Crystals that contain oxygen: effective electron mass, formation energy and band gap

For 14 crystals that contain oxygen, the effective electron mass, formation energy and band gap were calculated with PBE+D3(BJ) using VASP. The results are collected in the following table.

```
crystal    structure  electron mass (mₑ)  formation energy (eV/atom)  band gap (eV)
LiGeH3O3      Pna2_1                 1.0                       -1.13           3.54
Al2BiPO8        P222                 0.9                       -1.77           1.53
CuAuO4F2          C2                 0.9                       -0.48           0.47
Ta2Mo2O11       R-3m                 0.7                       -2.40           2.64
V2Mo2O11        R-3m                 0.7                       -2.02           0.72
SiSb2O5         Imm2                 0.6                       -1.37           0.60
As4S3O3           C2                 0.5                       -0.63           2.08
ZnPb3O4         I4mm                 0.5                       -1.11           1.70
MgPbO2          Amm2                 0.4                       -1.64           0.71
ZnSnO2        P2_1/m                 0.4                       -1.24           0.87
MgCdH4O4        C2/m                 0.4                       -1.43           2.45
SnTeSeO8        P3m1                 0.4                       -0.79           1.05
MgGeO2          Amm2                 0.3                       -1.74           0.98
HgSiO3          C2/m                 0.3                       -1.65           0.70
```

The band gap ranges from 0.47 eV for CuAuO4F2 to 3.54 eV for LiGeH3O3. For these crystals, knowing the effective electron mass gives little indication of the band gap.

Not all of the crystals considered need be obtainable in practice. Calculations of this kind do not decide the matter, and some exist only on paper.